## Computed minimum direct gap, electron affinity and ionisation energy for films with (11-20) faces that contain oxygen

We report here the minimum direct gap, electron affinity and ionisation energy of 8 films with (11-20) faces that contain oxygen, as calculated at the AM05 level in SIESTA. The crystal structures used in these calculations had previously been relaxed with PBEsol.

```
crystal,crystal structure,film,minimum direct gap (eV),electron affinity (eV),ionisation energy (eV)
LuYO3(11-20),P6_3/mmc,7.3 Å,2.94,1.270,4.215
Al2O3(11-20),R3m,7.5 Å,3.33,3.492,6.704
NbCuO3(11-20),R-3c,5.1 Å,1.79,3.932,5.614
Li2TaNbO6(11-20),R-3,7.7 Å,2.72,4.102,6.792
InGaZnO4(11-20),R3m,8.3 Å,1.63,4.449,5.965
CdSnO3(11-20),R-3,5.5 Å,1.41,5.168,6.581
InAgGe2O6(11-20),R-3,10.4 Å,1.32,5.512,6.778
CdAs2O6(11-20),P-31m,9.8 Å,1.47,6.008,7.446
```

In general, the minimum direct gap tends to be smaller where the electron affinity is larger. The comparison of Al2O3(11-20) with LuYO3(11-20) runs counter to this trend. Although Al2O3(11-20) has the larger electron affinity of the two (3.492 eV against 1.270 eV), its minimum direct gap is larger (3.33 eV against 2.94 eV). The largest minimum direct gap in the table is that of Al2O3(11-20) (3.33 eV), and the smallest is that of InAgGe2O6(11-20) (1.32 eV).